Worked example: the band gap and formation energy of crystals of four elements

In this example we consider 11 crystals of four elements. For each of them the band gap and formation energy were calculated at the r2SCAN level using GPAW, and the results are collected in the following table.

```
crystal      structure  band gap (eV)  formation energy (eV/atom)
Bi2SeSI2        Pmc2_1           1.91                     -0.5708
HfSi2SnO8           P2           4.37                     -2.6192
NaLaZr2O6         Pmma           4.22                     -3.4782
AlGa2InSb4      P222_1           0.00                      0.0533
Al6As4PN            Pm           0.26                     -0.6523
Ni6Ir2Si7Ge         Pm           0.00                     -0.5027
ZrNb3CN3          Amm2           0.00                     -1.2346
KIn2AsC           P4mm           0.00                      0.3139
NaLiY2S4           P-1           2.36                     -2.1402
Hf3Rh3Si2Ge        P-6           0.00                     -1.0378
K2SrC2O6          R-3m           4.50                     -2.1626
```

The table suggests an inverse connection between formation energy and band gap. Crystals with a higher formation energy usually show a smaller band gap. The tendency does not hold for every pair. Compare Bi2SeSI2 and ZrNb3CN3: Bi2SeSI2 has the higher formation energy (-0.5708 eV/atom against -1.2346 eV/atom), while its band gap is larger (1.91 eV against 0.00 eV). The same kind of deviation appears for K2SrC2O6 and NaLaZr2O6. The formation energy is higher for K2SrC2O6 (-2.1626 eV/atom) than for NaLaZr2O6 (-3.4782 eV/atom), and yet K2SrC2O6 has the larger band gap, 4.50 eV compared with 4.22 eV. The crystals NaLiY2S4 and K2SrC2O6 agree closely in formation energy (-2.1402 eV/atom against -2.1626 eV/atom) but differ markedly in band gap (2.36 eV against 4.50 eV). Among these crystals, the formation energy is highest for KIn2AsC and lowest for NaLaZr2O6, with values of 0.3139 eV/atom and -3.4782 eV/atom respectively.